Crystals of 5 elements: formation energy, effective electron mass and effective hole mass

Below you will find 11 crystals of 5 elements. Their formation energy, effective electron mass and effective hole mass were computed with r2SCAN+D3(BJ) in GPAW.

| crystal | structure | formation energy (eV/atom) | electron mass (mₑ) | hole mass (mₑ) |
|---|---|---|---|---|
| CuGeH12N2O6 | P-1 | -0.90 | 3.384 | 2.126 |
| CuSiH12N2O6 | P-1 | -1.03 | 3.622 | 1.893 |
| W2Mo2Te3Se4S | Pm | -0.54 | 0.645 | 1.102 |
| W3MoTe3SeS4 | Pm | -0.63 | 0.559 | 1.094 |
| W3MoTe2SeS5 | Pm | -0.74 | 0.659 | 0.916 |
| W3MoTe2Se3S3 | Pm | -0.64 | 0.679 | 0.908 |
| W3MoTeSe3S4 | Pm | -0.76 | 0.578 | 0.865 |
| Al5Ga3Te3Se3S2 | Pm | -0.67 | 0.501 | 0.345 |
| GaIn3Te2SeS | P3m1 | -0.52 | 0.130 | 0.291 |
| AlGa2In5Te3Se5 | Pm | -0.56 | 0.147 | 0.259 |
| GaIn3Te2SeS | Cm | -0.55 | 0.135 | 0.238 |

Among these crystals, CuSiH12N2O6 has the largest effective electron mass (3.622 mₑ) and GaIn3Te2SeS (P3m1) the smallest (0.130 mₑ). If you compare pairs of crystals, the one with the larger effective electron mass mostly also has the larger effective hole mass. The tendency does not hold for W3MoTe2Se3S3 and W2Mo2Te3Se4S. The effective electron mass of W3MoTe2Se3S3 is 0.679 mₑ and that of W2Mo2Te3Se4S is 0.645 mₑ, but the effective hole mass of W3MoTe2Se3S3 (0.908 mₑ) is smaller than that of W2Mo2Te3Se4S (1.102 mₑ).

These results say nothing about whether each crystal can be made. A few of them exist only on paper.